Here we look at 8 point defects in crystals that contain aluminium. Their defect formation energy and gap between filled and empty levels were calculated with r2SCAN+D3(BJ), using GPAW 26.7.0, and are given in the table.

| crystal | crystal structure | defect | defect formation energy (eV) | gap between filled and empty levels (eV) |
|---|---|---|---|---|
| Al2CdSnO6 | P-3m1 | O vacancy (next to 3 Al), cell of 29 atoms | 6.912 | 0.155 |
| Al4Se3S | Cm | Al-on-S antisite, cell of 32 atoms | 5.044 | 0.295 |
| AlPSe4 | I222 | Al vacancy, cell of 35 atoms | 4.033 | 0.278 |
| ScAlCl6 | R3 | Al-on-Sc antisite, cell of 32 atoms | 2.702 | 4.207 |
| AlF3 | ReO3 type | H interstitial, cell of 33 atoms | 2.386 | 4.765 |
| Al2PN | R3m | P vacancy, cell of 51 atoms | 1.616 | 0.000 |
| AlSe | C2/m | Al vacancy, cell of 35 atoms | 1.187 | 0.000 |
| Al2Te3 | R3 | Te vacancy (site 1 of 4), cell of 29 atoms | 0.852 | 0.973 |

We split the table into the 3 crystals that contain selenium and the others. The mean gap between filled and empty levels is 0.191 eV for the first group and 2.020 eV for the second. For these crystals, the defect formation energy does not follow the gap between filled and empty levels in any obvious way.

The defect energies are for neutral defects, where atoms are exchanged with the pure elements.